# Calculated effective electron mass and density of crystals that contain nitrogen

Table 1 gives calculated values of effective electron mass and density for 11 crystals that contain nitrogen. The calculations used LDA and were run in CP2K.

| crystal | structure | electron mass (mₑ) | density (g/cm³) |
|---|---|---|---|
| Y6ScInN8 | C2/m | 0.258 | 6.255 |
| Sn3N4 | Fd-3m | 0.118 | 7.668 |
| Y3GaN4 | P-43m | 0.267 | 5.184 |
| AlGa2N3 | Imm2 | 0.229 | 5.311 |
| MgCN2 | R-3m | 0.885 | 2.510 |
| ZrSi2GeN4O2 | P1 | 1.412 | 3.871 |
| Y2In5N7 | R-3m | 0.133 | 7.870 |
| GaAl3N4 | P-43m | 0.401 | 4.116 |
| YAlIn2N4 | Ama2 | 0.144 | 5.826 |
| Y2C3N6 | C2/m | 0.742 | 3.733 |
| ScGa5N6 | P3m1 | 0.213 | 5.670 |

Of the crystals listed, ZrSi2GeN4O2 has the largest effective electron mass, at 1.412 mₑ. The smallest effective electron mass belongs to Sn3N4, at 0.118 mₑ. Where the effective electron mass is larger, the density is usually lower. One exception concerns Y6ScInN8 and ScGa5N6. Of the two, Y6ScInN8 has the larger effective electron mass, at 0.258 mₑ compared with 0.213 mₑ. Its density of 6.255 g/cm³ is nevertheless higher than the 5.670 g/cm³ found for ScGa5N6.